### Crystals that contain gadolinium: volume per atom, Young's modulus and bulk modulus

Below are 19 crystals that contain gadolinium with their volume per atom, Young's modulus and bulk modulus. The values come from PET-OMat-S calculations in UPET. The mean atomic mass column is obtained from the formula, not from the calculations.

```
crystal            volume per atom (Å³)  Young's modulus (GPa)  bulk modulus (GPa)  mean atomic mass (u)
GdMgHgPt (F-43m)                 21.471                   12.8                75.8                144.31
GdYN2 (P-6m2)                    17.707                  116.9               123.7                 68.54
LaGdB12 (Fm-3m)                  10.090                  235.7               163.8                 30.42
LaGdPd4 (F-43m)                  19.833                   91.8               111.8                120.31
GdZn2AgPt2 (Imm2)                17.577                  120.7               112.8                131.01
Gd2O3 (P-3m1)                    14.469                  106.5               137.0                 72.50
Gd3SbC (Pm-3m)                   24.053                  122.2                74.9                121.10
Li3GdAg4 (Im-3m)                 19.594                   40.9                41.6                 76.19
GdAlCu (P6_3/mmc)                20.318                   82.4                68.2                 82.59
GdGa2Fe (Cmmm)                   19.208                   97.3                72.7                 88.14
GdHf2Ge2 (I4/mmm)                21.794                   93.8                88.8                131.90
GdGa2Ni (Cmmm)                   18.572                  116.9                87.9                 88.85
GdErV2O8 (I-4m2)                 13.843                  126.5               125.5                 46.20
GdHgPb (P6_3/mmc)                27.450                   26.9                47.6                188.35
GdGa2Cu (Cmmm)                   19.081                  111.3                77.3                 90.06
LaGdB8C4 (I4/mmm)                 9.315                  215.7               210.4                 30.76
LaGdAu4 (F-43m)                  22.347                   25.9                87.6                180.67
GdNi2Si3 (P6/mmm)                14.324                  178.9               132.3                 59.82
GdAgHgPt (F-43m)                 21.381                   17.5                81.0                165.20
```

Where the Young's modulus is higher, the volume per atom is mostly smaller. Gd3SbC and Li3GdAg4 go against this: Gd3SbC has the higher Young's modulus (122.2 GPa against 40.9 GPa), yet its volume per atom is larger (24.053 Å³ against 19.594 Å³). Splitting the table, the 3 crystals that contain mercury average 19.1 GPa in Young's modulus, while the others average 117.7 GPa. The extremes of Young's modulus are LaGdB12 with 235.7 GPa and GdMgHgPt with 12.8 GPa.